**Computed surface energy, band gap and ionisation energy for films that contain niobium**

Calculated with PBE in the unnamed code, the surface energy, band gap and ionisation energy of 7 films that contain niobium are summarized in the following table.

| crystal | crystal structure | film | surface energy (J/m²) | band gap (eV) | ionisation energy (eV) |
|---|---|---|---|---|---|
| LiNbO3(11-20) | R3c | 10.4 Å | 0.9 | 3.2 | 6.665 |
| Li2NbBiO6(11-20) | R-3 | 5.3 Å | 0.7 | 1.1 | 6.734 |
| Nb2Se3(010) | P2_1/m | 5.2 Å | 0.7 | 0.3 | 4.712 |
| HfNbO4(010) | Pmmn | 7.2 Å | 0.7 | 0.2 | 3.311 |
| NaNbO3(10-11) | R-3 | 17.9 Å | 0.6 | 3.9 | 6.506 |
| TaNbO5(010) | P2_1/m | 3.9 Å | 0.5 | 2.8 | 6.773 |
| Nb2S5(100) | C2 | 15.6 Å | 0.1 | 0.7 | 6.326 |

Across the table, band gap and ionisation energy broadly rise together. For NaNbO3(10-11) and Li2NbBiO6(11-20), the trend does not hold: the band gap is 3.9 eV for NaNbO3(10-11) and 1.1 eV for Li2NbBiO6(11-20), whereas the ionisation energy is 6.506 eV and 6.734 eV, respectively, so the ionisation energy of NaNbO3(10-11) is lower. The ionisation energy ranges from 3.311 eV for HfNbO4(010) to 6.773 eV for TaNbO5(010).